For 17 crystals of three elements, I calculated volume per atom and effective electron mass with HSE06+D3 in VASP 6.6.1, and the table collects them. Mean atomic masses are taken from the formulas rather than calculated.

```
crystal          mean atomic mass (u)  volume per atom (Å³)  electron mass (mₑ)
AlSbBr6 (C2/m)                  78.52                  37.2               2.301
Ga2SnI6 (R3)                   113.28                  42.9               0.513
AsOF (Cc)                       36.64                  17.4               0.841
SnSeS (P3m1)                    76.58                  25.1               0.361
AgCN (P6mm)                     44.63                  20.1               0.442
MoH3F3 (R3m)                    22.28                   8.3               2.594
H3CF (P2_1/c)                    6.81                   9.1               1.059
InBiSe3 (R3m)                  112.14                  27.3               0.177
MgH6C2 (P2_1/c)                  6.04                   8.3               0.472
GaBN2 (P-6m2)                   27.14                  13.4               0.810
YSiTe3 (P-31m)                  99.96                  33.7               0.422
InBiTe3 (R3m)                  141.32                  32.9               0.191
PtSn3S8 (P-3m1)                 67.31                  22.1               1.042
InSbS (Pm)                      89.55                  31.4               0.328
H12C11S (P-1)                    7.34                   9.4               4.159
Ba3PbO4 (Amm2)                  85.40                  20.2               0.891
PbH3F (Pnma)                    45.84                  16.4               0.544
```

Mostly, the crystals with a larger volume per atom also show a higher mean atomic mass. An exception shows up with AlSbBr6, whose volume per atom of 37.2 Å³ is larger than that of InBiSe3 (27.3 Å³). Its mean atomic mass, 78.52 u, is nonetheless lower than the 112.14 u of InBiSe3. Another case that goes against the trend is SnSeS versus Ba3PbO4. SnSeS has the larger volume per atom (25.1 Å³ against 20.2 Å³), yet its mean atomic mass of 76.58 u is lower than the 85.40 u of Ba3PbO4. If you take the 5 crystals that contain hydrogen, their volume per atom averages 10.3 Å³, while the rest come to 27.0 Å³.